**Table of electron affinity and minimum direct gap for films that contain indium**

Here are electron affinity and minimum direct gap for 9 films that contain indium. The calculations used rSCAN and were carried out in VASP 6.6.1. The structures used here come from an earlier relaxation with PBE.

```
crystal             crystal structure                    film  electron affinity (eV)  minimum direct gap (eV)
InN(10-10)                   wurtzite                  12.4 Å                     5.0                     0.35
In2Si2O7(110)                    C2/m                  15.7 Å                     4.9                     2.90
In6BiSb3As2(11-20)                  –  7 Å, As at the surface                     4.4                     0.62
In2BiSb(11-20)                      –  7 Å, Bi at the surface                     4.2                     0.42
Al2InAs2P(100)                   Imm2                   8.2 Å                     4.1                     1.93
GaInBiAs(11-20)                   R3m                   8.9 Å                     4.0                     0.69
Ga3In2As5(100)                   Imm2                   8.4 Å                     4.0                     1.24
YInN2(100)                     P4/nmm                   8.6 Å                     3.8                     0.18
KInTe2(101)                    I4/mcm                   5.7 Å                     2.6                     2.16
```

The minimum direct gap ranges from 0.18 eV for YInN2(100) to 2.90 eV for In2Si2O7(110). In this table, minimum direct gap and electron affinity show no clear relation. For the 3 crystals that contain bismuth, the minimum direct gap averages 0.58 eV. For all others it averages 1.46 eV.